**Band gap and volume per atom of crystals that contain sulfur**

For 9 crystals that contain sulfur, we calculated the band gap and volume per atom. The calculations used optB88-vdW and were carried out in CP2K 2026.2. The calculations did not produce the mean atomic mass. It follows from the formula of each crystal.

| crystal | structure | band gap (eV) | mean atomic mass (u) | volume per atom (Å³) |
|---|---|---|---|---|
| Sn2TeS | P4/mmm | 0.000 | 99 | 30.6 |
| ZnPbS2 | P-6m2 | 0.297 | 84 | 28.5 |
| SiSeS | Ima2 | 1.932 | 46 | 26.8 |
| SnS | Pnma | 1.104 | 75 | 26.7 |
| SnSeS | P2/m | 0.606 | 77 | 25.5 |
| RbAg2PS4 | I-42m | 0.960 | 58 | 23.7 |
| TaReTe2S2 | P3m1 | 0.000 | 114 | 22.9 |
| Zn5HgTeS5 | P3m1 | 0.000 | 68 | 22.6 |
| GeS | Pnma | 1.341 | 52 | 22.1 |

Among the crystals, 3 contain tellurium. Their mean band gap is 0.000 eV, compared with 1.040 eV for the others. The band gap and the mean atomic mass mostly pull in opposite directions. A larger band gap usually comes with a lower mean atomic mass. The tendency does not hold for ZnPbS2 and Zn5HgTeS5. Of the two, ZnPbS2 has the larger band gap, at 0.297 eV compared with 0.000 eV. But its mean atomic mass of 84 u is higher than the 68 u of Zn5HgTeS5.